I ran PBE calculations in Quantum ESPRESSO for 8 films with (10-10) faces. The table gives their work function, surface energy and mean nearest-neighbour distance.

| crystal | crystal structure | film | work function (eV) | surface energy (J/m²) | mean nearest-neighbour distance (Å) |
|---|---|---|---|---|---|
| NiTe2(10-10) | CdI2 type | 16.6 Å | 4.75 | 0.452 | 2.5667 |
| Zn(10-10) | hcp | 11.5 Å | 4.23 | 0.550 | 2.6558 |
| AlAg(10-10) | P-3m1 | 5.1 Å | 4.42 | 0.648 | 2.6752 |
| NiBi(10-10) | NiAs type | 14.5 Å | 4.13 | 0.661 | 2.6501 |
| Au(10-10) | hcp | 10.1 Å | 5.24 | 0.683 | 2.8494 |
| Al2Si(10-10) | CdI2 type | 12.3 Å | 4.21 | 0.852 | 2.6879 |
| YAlPd(10-10) | P-62m | 18.6 Å | 3.04 | 1.371 | 2.7580 |
| HfTaC2(10-10) | R-3m | 3.7 Å | 3.26 | 2.946 | 2.1281 |

Au(10-10) comes out with the largest work function, 5.24 eV. At the other end is YAlPd(10-10), with 3.04 eV. Surface energy and work function mostly move in opposite directions. Where the surface energy is higher, the work function is usually smaller. Au(10-10) and Zn(10-10) go against this. Au(10-10) has the higher surface energy, 0.683 J/m² against 0.550 J/m². Yet its work function is larger, 5.24 eV against 4.23 eV.